The minimum direct gaps of 13 crystals that contain sulfur are tabulated below. I obtained them from calculations with mBJ, carried out in VASP 6.6.1. The crystal structures were relaxed beforehand with PBE. I derived the mean atomic mass from each formula. It is not an output of the calculations.

```
crystal    structure  minimum direct gap (eV)  mean atomic mass (u)
Hg3SeS2         P3m1                     0.24                   124
In2TeS          Ima2                     0.44                    97
Au2S3           Fdd2                     0.72                    98
Ag3BS3          R-3c                     1.29                    62
HfPt2SnS8       C2/m                     1.64                    79
ZnCd5Se5S         Pm                     1.90                    88
AgGaS2           R3m                     1.95                    60
Ag3SI          Pm-3m                     2.21                    97
Al2GaInS6         R3                     2.54                    43
SiSnS4          Fmm2                     2.72                    46
NaCuH2S2        Pccm                     2.82                    25
NaAgH2S2        Pccm                     3.87                    33
HfSO           P2_13                     4.68                    76
```

Of all entries, HfSO shows the largest minimum direct gap (4.68 eV), while Hg3SeS2 shows the smallest minimum direct gap (0.24 eV). The data show an inverse link between mean atomic mass and minimum direct gap, although some crystals may not follow it. I find that Ag3SI and Ag3BS3 break the tendency. Ag3SI has the higher mean atomic mass (97 u to 62 u), while its minimum direct gap, 2.21 eV, is larger than that of Ag3BS3, 1.29 eV.